Results for crystals that contain silver: mean nearest-neighbour distance, minimum optical phonon frequency and maximum zone-centre phonon frequency without LO shift

Each of the 20 crystals that contain silver in the table has its mean nearest-neighbour distance, minimum optical phonon frequency and maximum zone-centre phonon frequency without LO shift listed, as calculated with PET-OMAD-S in UPET.

| crystal | structure | mean nearest-neighbour distance (Å) | min. optical phonon at Γ (cm⁻¹) | max. phonon at Γ, no LO shift (cm⁻¹) |
|---|---|---|---|---|
| InAg3Se2 | Pmmm | 2.66 | -70.5 | 206 |
| Ba2Ag2TeC | P-6m2 | 2.80 | -51.0 | 208 |
| Cs2YAgI6 | P4/mmm | 3.13 | 13.8 | 171 |
| AgSn | P-3m1 | 2.91 | 16.9 | 151 |
| In3Ag12Au | Pmmm | 2.89 | 34.4 | 161 |
| AlGaAg2S4 | I-4 | 2.33 | 34.5 | 420 |
| In2Ag2Sb | Cm | 2.91 | 47.5 | 139 |
| Ag2Sb | R-3m | 2.87 | 50.8 | 152 |
| Zn3CuAg | P3m1 | 2.48 | 52.2 | 238 |
| Zr4AgAu | P4/mmm | 2.97 | 58.5 | 203 |
| Al3Ag | P-6m2 | 2.80 | 75.1 | 312 |
| CaAgAs | P-62m | 2.80 | 75.3 | 231 |
| CuAgPdSb | P3m1 | 2.65 | 78.4 | 203 |
| AgPtMo2 | Pmm2 | 2.70 | 89.0 | 238 |
| InAg3 | Cu3Au type | 2.93 | 89.9 | 157 |
| Ag3Sn | Cu3Au type | 2.95 | 92.5 | 161 |
| CuAgAuSn | P3m1 | 2.59 | 96.3 | 218 |
| AgO | P4_2/mmc | 2.12 | 113.9 | 484 |
| MgGaAgPt | F-43m | 2.74 | 113.9 | 254 |
| AlCuAg | I4mm | 2.59 | 144.9 | 256 |

Cs2YAgI6 tops the table in mean nearest-neighbour distance with 3.13 Å, while AgO comes last with 2.12 Å. In most pairs, the crystal with the higher maximum zone-centre phonon frequency without LO shift has the smaller mean nearest-neighbour distance. The tendency does not hold for Al3Ag and CuAgAuSn. The maximum zone-centre phonon frequency without LO shift of Al3Ag is higher, at 312 cm⁻¹ against 218 cm⁻¹, but its mean nearest-neighbour distance is larger: 2.80 Å against 2.59 Å. We find a further exception in Zr4AgAu and Ag2Sb. Here Zr4AgAu has the higher maximum zone-centre phonon frequency without LO shift, 203 cm⁻¹ versus 152 cm⁻¹, while its mean nearest-neighbour distance of 2.97 Å is larger than the value of 2.87 Å for Ag2Sb.

Negative values in the phonon table should be read as imaginary frequencies. If one appears, the structure as set up here is not stable.